## Calculated mean nearest-neighbour distance, formation energy and minimum direct gap of crystals of space group Pmm2

In the following table, 9 crystals of space group Pmm2 are compared by their mean nearest-neighbour distance, formation energy and minimum direct gap, each value calculated with r2SCAN in VASP 6.6.1.

```
crystal,mean nearest-neighbour distance (Å),formation energy (eV/atom),minimum direct gap (eV)
AlGa3Sb2As2,2.5430,-0.333,0.6
AlIn5As4P2,2.5362,-0.420,0.7
Cd8Te7Se,2.7938,-0.582,1.0
Zn2Cd2Te2SeS,2.5312,-0.654,1.0
Mg3HgSe2S2,2.5025,-1.212,1.8
BaCaAsI,2.9885,-1.408,1.3
LiScTeS,2.5158,-1.526,0.4
Zr3TiS8,2.4387,-1.624,1.4
Sr2ZrTiO6,2.0951,-3.529,3.3
```

In most cases, a crystal with a higher formation energy also has a larger mean nearest-neighbour distance. An exception to the tendency is found in AlIn5As4P2 and BaCaAsI, where the formation energy is higher for AlIn5As4P2 (-0.420 eV/atom versus -1.408 eV/atom) while the mean nearest-neighbour distance of AlIn5As4P2 is smaller (2.5362 Å versus 2.9885 Å). The formation energy spans from -3.529 eV/atom for Sr2ZrTiO6 up to -0.333 eV/atom for AlGa3Sb2As2.